# Calculated band gaps of crystals that contain sodium

The band gaps of 13 crystals that contain sodium have been calculated with optB88-vdW, using VASP. The results are collected in the following table. All calculations were performed on structures previously relaxed with PBEsol. Unlike the other columns, the mean atomic mass follows directly from the formula.

```
crystal	mean atomic mass (u)	band gap (eV)
NaLi4F5 (I4/mmm)	14.6	8.107
NaLi2H3 (P-3m1)	6.6	4.146
KNaSeO4 (P-3m1)	29.3	3.652
RbNaSeO4 (P-3m1)	35.9	3.619
NaLiTe (P4/nmm)	52.5	2.446
NaTaO3 (P4/mbm)	50.4	2.366
Na2TaNbO6 (P4/m)	41.6	1.994
NaSrHfBiO6 (F-43m)	59.4	1.667
K2Na2I2O (I4/mmm)	56.3	1.457
NaNbSO2 (P4/mmm)	36.0	0.916
Na6ZnSn2 (C2/m)	49.0	0.000
NaHg (Cmcm)	111.8	0.000
Na2Br3 (R-3c)	57.1	0.000
```

Where the band gap is larger, the mean atomic mass is mostly lower. This tendency is not followed by NaLiTe and NaNbSO2. Although NaLiTe has the larger band gap (2.446 eV, compared with 0.916 eV for NaNbSO2), its mean atomic mass of 52.5 u is higher than the 36.0 u of NaNbSO2.